Below are the distance to the site's neighbours and maximum atomic spin moment of 16 point defects in crystals that contain silicon. Each value comes from a PBEsol calculation carried out in VASP.

```
crystal,crystal structure,defect,mean distance to neighbours (Å),max. spin moment of an atom (μB)
CoMoSi,half-Heusler,"Ni-doped, cell of 24 atoms",2.400,0.000
Si3Sn3N8,C2,"Ga-doped, cell of 28 atoms",1.979,0.117
Si2GeO6,C2,12.5% B,1.468,0.209
TiSiO4,P2,"Sb-doped, cell of 36 atoms",1.985,0.233
SiCO4,I4_1md,25% Ga,1.736,0.270
Ti3Co3SiGe2,P-62m,16.7% Ru,2.662,0.289
Al2SiO5,Pnma,"Sn-doped, cell of 32 atoms",2.053,0.304
Co3RuSi4,R3,6.25% Al,2.605,0.308
NbSi2BiO8,I-4m2,"F-doped, cell of 36 atoms",1.674,0.324
In2Si2O7,C2/m,14.3% N,1.677,0.496
SiO2,P1,6.25% N,1.688,0.524
Y2Si2O7,P2_1/c,12.5% Zr,2.196,0.622
SiGe,zinc blende,"Co-doped, cell of 32 atoms",2.284,0.661
YFe2Si2,I4/mmm,"In-doped, cell of 25 atoms",2.501,0.681
SiC,Amm2,"V-doped, +3% biaxial strain in the (001) plane, cell of 32 atoms",2.044,0.951
FeCo2Si,Heusler,"Mn-doped, cell of 32 atoms",2.424,3.054
```

At 3.054 μB, the maximum atomic spin moment of Mn-doped FeCo2Si is the largest in the table. At the other end stands Ni-doped CoMoSi, whose maximum atomic spin moment of 0.000 μB is the smallest. Knowing the distance to the site's neighbours of one of these crystals tells us little about its maximum atomic spin moment. The comparison of Ni-doped CoMoSi with Mn-doped FeCo2Si shows that a similar distance to the site's neighbours (2.400 Å and 2.424 Å) does not imply a similar maximum atomic spin moment (0.000 μB and 3.054 μB).